Films with (11-20) faces: electron affinity and band gap

The electron affinity and band gap of 10 films with (11-20) faces were computed at the PW91 level with SIESTA 5.4.2. The table below collects the results. Structural relaxation had been done earlier with PBEsol, and those structures were used as input.

```
crystal	crystal structure	film	electron affinity (eV)	band gap (eV)
KNaI2(11-20)	R-3m	7.1 Å	1.53	3.4
Sc2O3(11-20)	R3m	6.8 Å	1.89	3.2
Si(11-20)	P6_3/mmc	3.8 Å, H-capped	2.57	3.1
Al2PN(11-20)	P3m1	3.5 Å	3.04	2.6
MgZnCd2S4(11-20)	P3m1	8.0 Å	3.71	2.5
ScZnInO4(11-20)	R3m	8.5 Å	3.30	2.0
HgCdSe2(11-20)	P3m1	6.5 Å	3.93	1.7
AlBN2(11-20)	R3m	4.3 Å	3.81	1.0
K4ZnAsP(11-20)	R3m	8.5 Å	2.01	0.4
B2PN(11-20)	R3m	7.2 Å	4.75	0.2
```

The largest electron affinity was found for B2PN(11-20), at 4.75 eV. The smallest electron affinity belonged to KNaI2(11-20), at 1.53 eV. A larger band gap generally went together with a smaller electron affinity. MgZnCd2S4(11-20) and K4ZnAsP(11-20) did not follow this tendency. MgZnCd2S4(11-20) had the larger band gap of the two (2.5 eV against 0.4 eV), but its electron affinity of 3.71 eV was larger than the 2.01 eV of K4ZnAsP(11-20). Averaged over the 3 crystals that contain nitrogen, the electron affinity was 3.87 eV. For the remaining crystals the mean was 2.71 eV.